The maximum shift of a host atom, defect formation energy and outward shift of the neighbours of aluminium vacancies

For 18 aluminium vacancies, the table gives the maximum shift of a host atom, defect formation energy and outward shift of the neighbours as calculated with MACE-MPA-0+D3(BJ). The calculations were run in MACE.

```
crystal     crystal structure                                                                 defect  max. shift of a host atom (Å)  defect formation energy (eV)  mean outward shift of neighbours (Å)
YAl3O6                     R3                             Al vacancy (site 2 of 3), cell of 39 atoms                          0.322                          10.7                                   0.2
Al2GaInO6                  R3                             Al vacancy (site 2 of 2), cell of 39 atoms                          0.198                          12.1                                   0.2
Al3GaIn2N6                 Cm                             Al vacancy (site 1 of 3), cell of 35 atoms                          0.270                           9.0                                   0.2
AlBN2                   P-4m2  Al vacancy, −1.2% biaxial strain in the (001) plane, cell of 63 atoms                          0.167                           4.4                                   0.0
MgAlInO4                  R3m                                           Al vacancy, cell of 27 atoms                          0.457                          11.3                                   0.2
Al4SbAs3                 P3m1                             Al vacancy (site 1 of 4), cell of 31 atoms                          0.236                           3.6                                  -0.2
Al6Se5S                    Cm                             Al vacancy (site 6 of 6), cell of 35 atoms                          1.153                           1.9                                  -0.7
Al2O3                    C2/m                             Al vacancy (6-fold site), cell of 29 atoms                          0.370                           4.9                                   0.2
Al2InSb3                 P3m1                             Al vacancy (site 2 of 2), cell of 23 atoms                          0.277                           1.5                                  -0.3
GaAlP2                   P3m1                             Al vacancy (site 2 of 3), cell of 35 atoms                          0.255                           4.1                                  -0.2
TaAlO4                   Pbcn                                           Al vacancy, cell of 47 atoms                          0.187                          12.2                                   0.1
Al2InP3                  Imm2                                           Al vacancy, cell of 29 atoms                          0.174                           3.8                                  -0.2
Al2Os                  I4/mmm  Al vacancy, −1.6% biaxial strain in the (001) plane, cell of 26 atoms                          0.176                           1.6                                   0.0
LaAlO3                 I4/mcm                                           Al vacancy, cell of 39 atoms                          0.147                          11.5                                   0.1
LaYAl2O6                  R32                                           Al vacancy, cell of 39 atoms                          0.509                          11.7                                   0.1
Al2SeS                    R3m                             Al vacancy (site 1 of 4), cell of 31 atoms                          1.208                           2.0                                  -0.7
Al2CuAgSe4                I-4                             Al vacancy (site 1 of 2), cell of 31 atoms                          0.406                           3.1                                  -0.2
ScAlGa2N4               P-42m                                           Al vacancy, cell of 31 atoms                          0.342                           7.4                                   0.3
```

At 1.208 Å, the maximum shift of a host atom of the Al vacancy in Al2SeS is the largest in this set, while the Al vacancy in LaAlO3 has the smallest maximum shift of a host atom, 0.147 Å. Knowing the defect formation energy of a crystal in this set says little about its maximum shift of a host atom. Taken together, the 3 crystals in the table that contain selenium have a mean maximum shift of a host atom of 0.922 Å. For the other crystals, the mean is 0.272 Å.

Each defect is treated as neutral, and its energy is taken with the pure elements as the source and destination of the exchanged atoms.